### Maximum shift of a host atom, defect formation energy and outward shift of the neighbours of point defects in crystals that contain selenium

The maximum shift of a host atom, defect formation energy and outward shift of the neighbours shown here for 18 point defects in crystals that contain selenium were obtained by calculation, with SevenNet-l3i5+D3(BJ) as the method and SevenNet as the program.

```
crystal      crystal structure                                                                  defect  max. shift of a host atom (Å)  defect formation energy (eV)  mean outward shift of neighbours (Å)
In4TeSe2S                 P3m1                       Se-on-In antisite (site 3 of 4), cell of 32 atoms                            1.6                         0.886                                 0.250
Zn6Te3Se2S                  Pm                              Se vacancy (site 1 of 2), cell of 23 atoms                            1.0                         3.498                                −0.122
Cd6TeSe5                    R3                              Se vacancy (site 3 of 3), cell of 23 atoms                            0.8                         2.660                                −0.435
TiSnSeS3                  P3m1                               S vacancy (site 2 of 6), cell of 35 atoms                            0.8                         1.585                                −0.040
Al4TeSeS2                 P3m1                              Al vacancy (site 2 of 4), cell of 31 atoms                            0.5                         3.486                                −0.062
HfSeS                        –                                      S vacancy, sheet, cell of 35 atoms                            0.4                         3.036                                 0.384
Al4TeSe2S                 P3m1                                             S vacancy, cell of 31 atoms                            0.3                         3.704                                 0.328
Cd3SeS2                   P3m1                     Cd vacancy (next to 3 S and 1 Se), cell of 23 atoms                            0.3                         3.173                                −0.213
YGaSe3                    P3m1                                             Y vacancy, cell of 34 atoms                            0.3                         7.245                                −0.215
SiSe2                     Ibam                                            Se vacancy, cell of 47 atoms                            0.3                         1.657                                −0.042
Cd6Se5S                     R3                              Cd vacancy (site 4 of 4), cell of 23 atoms                            0.3                         2.912                                −0.226
GaIn3Te2Se2               P3m1                      In-on-Te antisite (next to 3 In), cell of 32 atoms                            0.2                         1.269                                −0.182
Sn4SeS7                     Cm                       Se-on-Sn antisite (site 3 of 4), cell of 24 atoms                            0.2                         2.497                                −0.003
WMoTeSe3                  P3m1                              Se vacancy (site 6 of 6), cell of 35 atoms                            0.2                         2.999                                −0.043
AlCuSe2                  I-42d                                     Al-on-Cu antisite, cell of 32 atoms                            0.2                         0.481                                 0.028
TiSnSe4                   P3m1                                     Se-on-Ti antisite, cell of 24 atoms                            0.1                         3.670                                 0.045
WSe2                  P6_3/mmc  Se vacancy, +0.8% biaxial strain in the (0001) plane, cell of 23 atoms                            0.1                         2.824                                 0.023
Cd4Hg2Se3S3               P3m1                       Hg-on-Cd antisite (site 2 of 4), cell of 36 atoms                            0.0                         0.833                                 0.022
```

If we set the maximum shift of a host atom against the outward shift of the neighbours, no clear pattern emerges for these crystals.

The defects carry no charge, and the energies assume that atoms are exchanged with the pure elements.